This table holds calculated net spin moment per atom, work function and density of states near the Fermi level for 7 films with (100) faces that contain ruthenium. The method was PBE, and the program was VASP. The structures used here had been relaxed with PBEsol.

| crystal | crystal structure | film | net moment per atom (μB) | work function (eV) | DOS within 0.2 eV of the Fermi level (states/eV per atom) |
|---|---|---|---|---|---|
| Co3Ru3Si3Ge2Sn(100) | – | 14 Å, Sn at the surface | 0.077 | 4.15 | 0.5 |
| Co3Ru3Si3Ge2Pb(100) | – | 14 Å, Pb at the surface | 0.075 | 3.81 | 0.6 |
| Co3PdRu3Si3Ge2(100) | – | 14 Å, Pd at the surface | 0.281 | 4.39 | 0.7 |
| CoRuSiGe(100) | P2_1 | 4.6 Å | 0.112 | 4.43 | 0.7 |
| Fe3CoRu(100) | – | 11 Å, Ru at the surface | 1.895 | 4.70 | 1.2 |
| CoRh2Ru(100) | – | 8 Å, Ru at the surface | 0.448 | 5.22 | 1.5 |
| CoNiRu(100) | P2_1/m | 8.7 Å | 0.733 | 4.72 | 1.6 |

Broadly, density of states near the Fermi level rises with work function. Co3Ru3Si3Ge2Sn(100) and Co3Ru3Si3Ge2Pb(100) go against this tendency. The work function of Co3Ru3Si3Ge2Sn(100) is 4.15 eV and that of Co3Ru3Si3Ge2Pb(100) is 3.81 eV, but the density of states near the Fermi level of Co3Ru3Si3Ge2Sn(100), 0.5 states/eV per atom, is lower than that of Co3Ru3Si3Ge2Pb(100), 0.6 states/eV per atom. For the 4 crystals that contain germanium, the work function averages 4.20 eV. The remaining crystals average 4.88 eV. Of all entries, CoRh2Ru(100) has the largest work function (5.22 eV) and Co3Ru3Si3Ge2Pb(100) the smallest (3.81 eV).